I calculated the minimum direct gaps of 7 crystals that contain aluminium with HSE06@PBE, using GPAW 26.7.0, and the table lists the results. Before these calculations I relaxed the crystal structures with a different method, PBEsol. I did not calculate the mean atomic mass: it follows from the formula alone.

| crystal | minimum direct gap (eV) | mean atomic mass (u) |
|---|---|---|
| Al5GaAs6 (Cm) | 2.2 | 55 |
| AlN (NiAs type) | 6.5 | 20 |
| AlGa2N3 (Cmc2_1) | 4.0 | 35 |
| InAlN2 (Pna2_1) | 2.8 | 42 |
| GaAl3N4 (Cm) | 4.9 | 26 |
| Ga3AlN4 (Amm2) | 3.5 | 37 |
| Al3GaSb3P (Cm) | 1.0 | 68 |

Ranking the crystals by minimum direct gap gives precisely the ranking by mean atomic mass, turned upside down.